**Computed values of maximum atomic spin moment and maximum gap near the Fermi level, point defects in crystals that contain aluminium**

For 15 point defects in crystals that contain aluminium, we calculated the maximum atomic spin moment and maximum gap near the Fermi level with SCAN, using VASP 6.6.1. The results are collected in the following table. For the geometry, we used structures that had already been relaxed with PBEsol.

```
crystal      crystal structure                                              defect  max. spin moment of an atom (μB)  max. gap near the Fermi level (eV)
AlN                   wurtzite                   Al interstitial, cell of 49 atoms                             0.040                                2.22
AlGaIn2S6                   R3                          Cd-doped, cell of 30 atoms                             0.093                                1.35
LaAlO3                    R-3c                          Cd-doped, cell of 40 atoms                             0.108                                4.58
AlB2N3                   I-4m2                          Cd-doped, cell of 30 atoms                             0.124                                3.34
MgAlInO4                  Imma                          Zn-doped, cell of 28 atoms                             0.128                                2.84
Al2PN                      R3m                         P vacancy, cell of 27 atoms                             0.129                                0.38
ScAlGa2N4                P-42m                          Pb-doped, cell of 32 atoms                             0.145                                1.48
TaNbAl2N4O2                 P1                          Si-doped, cell of 30 atoms                             0.194                                1.07
Al2CS                     P3m1                          Sn-doped, cell of 36 atoms                             0.218                                1.06
YAl7N8                    Cmmm                                             6.25% C                             0.288                                3.13
AlGaIn2O6                P-6m2                        In vacancy, cell of 29 atoms                             0.322                                2.49
Al2GaN3                 Cmc2_1                           C-doped, cell of 36 atoms                             0.323                                2.89
ScAl3O6                  P-3m1                        Sc vacancy, cell of 39 atoms                             0.370                                4.45
Al3NO3                    R-3m  Al vacancy (next to 1 N and 3 O), cell of 27 atoms                             0.709                                2.69
Li2AlFeO4               Pmn2_1                           S-doped, cell of 32 atoms                             4.057                                1.79
```

If you sort the crystals by maximum gap near the Fermi level, the maximum atomic spin moment does not rise or fall in any clear pattern.